Data: band gap, ionisation energy and electron affinity of 11 films with (010) faces that contain arsenic, each value calculated in Quantum ESPRESSO 7.5 with PBEsol.

```
crystal,crystal structure,film,band gap (eV),ionisation energy (eV),electron affinity (eV)
RbYCdAs2(010),Cmc2_1,15.0 Å,0.4,3.5,3.111
Al2In3As4N(010),R3m,6.0 Å,0.4,5.0,4.613
Al3SbAs2(010),Imm2,18.6 Å,0.5,4.9,4.395
AlGa3SbAs3(010),Cm,10.2 Å,0.6,4.9,4.329
Ga3InAs2P2(010),Cm,10.0 Å,0.8,5.1,4.277
AlGa3InAs5(010),Imm2,8.1 Å,0.9,4.9,4.072
SiGeAs2O(010),Cc,6.3 Å,0.9,5.1,4.241
GaIn2AsP2(010),Imm2,8.2 Å,1.0,5.0,4.044
AlGa3As3P(010),Cm,7.9 Å,1.0,5.2,4.169
Ga2AsN(010),Cm,10.7 Å,1.3,5.3,4.006
Al3Ga2As2P3(010),Cm,3.9 Å,1.9,5.7,3.810
```

Of the crystals in the table, 7 contain gallium. Their mean band gap is 1.1 eV, against 0.6 eV for the remaining ones. A larger band gap generally goes with a higher ionisation energy. Compare AlGa3SbAs3(010) with Al2In3As4N(010): the band gap is 0.6 eV and 0.4 eV, so AlGa3SbAs3(010) has the larger band gap. The ionisation energy of AlGa3SbAs3(010) (4.9 eV) is nevertheless lower than that of Al2In3As4N(010) (5.0 eV).